Computed values of defect formation energy and maximum gap near the Fermi level for boron vacancies

The following values of defect formation energy and maximum gap near the Fermi level were computed for 13 boron vacancies. All calculations were performed with PBE in GPAW 26.7.0.

| crystal | crystal structure | defect | defect formation energy (eV) | max. gap near the Fermi level (eV) |
|---|---|---|---|---|
| BPO4 | I-4 | B vacancy, cell of 29 atoms | 11.168 | 6.0 |
| BaZnBO3F | P-6 | B vacancy, cell of 27 atoms | 9.217 | 2.2 |
| AlBN2 | Cm | B vacancy (site 2 of 2), −0.5% biaxial strain in the (001) plane, cell of 31 atoms | 7.696 | 1.5 |
| BN | wurtzite | B vacancy, +2.4% biaxial strain in the (0001) plane, cell of 47 atoms | 7.523 | 4.6 |
| B6P | R-3m | B vacancy (next to 6 B), cell of 27 atoms | 4.533 | 0.8 |
| AlB4P5 | Cm | B vacancy (site 3 of 4), cell of 29 atoms | 3.120 | 0.6 |
| BP | I-4m2 | B vacancy, +1.6% biaxial strain in the (001) plane, cell of 31 atoms | 3.043 | 0.3 |
| BAs | zinc blende | B vacancy, cell of 53 atoms | 1.987 | 0.7 |
| B2SbAs | R3m | B vacancy (next to 3 As and 1 Sb), cell of 27 atoms | 1.487 | 0.7 |
| GaB2As3 | Imm2 | B vacancy, cell of 29 atoms | 1.415 | 0.4 |
| Al3GaB2As6 | Cm | B vacancy (site 2 of 2), cell of 35 atoms | 1.148 | 0.6 |
| B5AsP2N2 | Cm | B vacancy (site 2 of 5), cell of 39 atoms | 1.063 | 0.7 |
| B2PN | R3m | B vacancy (next to 1 N), cell of 27 atoms | 1.020 | 0.6 |

Of the crystals listed, the B vacancy in BPO4 has the highest defect formation energy (11.168 eV), while the B vacancy in B2PN has the lowest defect formation energy (1.020 eV). If the crystals are compared pairwise, the one with the higher defect formation energy mostly also has the larger maximum gap near the Fermi level.

Exceptions do occur. For the B vacancy in BP, a defect formation energy of 3.043 eV is found together with a maximum gap near the Fermi level of 0.3 eV, and for the B vacancy in B5AsP2N2, a defect formation energy of 1.063 eV together with a maximum gap near the Fermi level of 0.7 eV. Thus the B vacancy in BP has the higher defect formation energy, but its maximum gap near the Fermi level is smaller. Likewise, the tendency is not followed by the B vacancy in AlB4P5 and the B vacancy in B2SbAs. For the B vacancy in AlB4P5, a defect formation energy of 3.120 eV is found, against 1.487 eV for the B vacancy in B2SbAs, while the maximum gap near the Fermi level of the B vacancy in AlB4P5 (0.6 eV) is smaller than that of the B vacancy in B2SbAs (0.7 eV). The 5 crystals that contain arsenic have a mean defect formation energy of 1.420 eV, whereas the mean for the others is 5.915 eV.